### Electronic permittivity and mean nearest-neighbour distance computed for crystals of space group I-4

For 9 crystals of space group I-4, electronic permittivity and mean nearest-neighbour distance were calculated with PBE using VASP 6.6.1 and are tabulated below. Mean atomic masses follow from the formulas, not from the calculations.

| crystal | mean atomic mass (u) | electronic relative permittivity | mean nearest-neighbour distance (Å) |
|---|---|---|---|
| AlNO4 | 17.50 | 2.700 | 1.45 |
| BPO4 | 17.63 | 2.591 | 1.48 |
| AlPO4 | 20.33 | 2.132 | 1.57 |
| Mg4NbAlO8 | 24.65 | 3.123 | 1.86 |
| AlAsO4 | 27.65 | 2.416 | 1.72 |
| SnCO4 | 32.45 | 3.448 | 1.50 |
| LiZnPS4 | 33.08 | 4.776 | 2.16 |
| Sc2CdS4 | 47.22 | 5.145 | 2.47 |
| ZrHfSn2O8 | 52.93 | 5.188 | 2.03 |

Crystals with a higher electronic permittivity mostly have a higher mean atomic mass. Compared with AlPO4, AlNO4 has the higher electronic permittivity (2.700 against 2.132), yet its mean atomic mass of 17.50 u is lower than the 20.33 u of AlPO4. The highest electronic permittivity belongs to ZrHfSn2O8, at 5.188. The lowest electronic permittivity belongs to AlPO4, at 2.132.